The maximum gap near the Fermi level and maximum atomic spin moment given here for 8 point defects in crystals that contain antimony were obtained by calculation, using PBEsol as implemented in GPAW 26.7.0.

| crystal | crystal structure | defect | max. gap near the Fermi level (eV) | max. spin moment of an atom (μB) |
|---|---|---|---|---|
| BiSbTe3 | – | Mn-doped, sheet, cell of 20 atoms | 0.35 | 3.51 |
| K2TaSbO6 | P4/mmm | 16.7% N | 0.43 | 0.25 |
| BiSb3Te6 | – | Ti-doped, sheet, cell of 20 atoms | 0.62 | 0.57 |
| Na3SbSe4 | I-43m | P-doped, cell of 32 atoms | 0.44 | 0.23 |
| AlIn2Sb3 | Cm | 8.33% Ti | 0.30 | 0.71 |
| CsMnSb | P4/nmm | Bi-doped, cell of 24 atoms | 0.57 | 3.69 |
| AlSb | wurtzite | Ti-doped, cell of 36 atoms | 0.49 | 0.70 |
| BaSb2O6 | P-31m | Sb vacancy, cell of 26 atoms | 2.27 | 0.41 |

There is no clear connection between the maximum atomic spin moment and the maximum gap near the Fermi level among these crystals. The maximum atomic spin moment ranges from 0.23 μB for P-doped Na3SbSe4 to 3.69 μB for Bi-doped CsMnSb.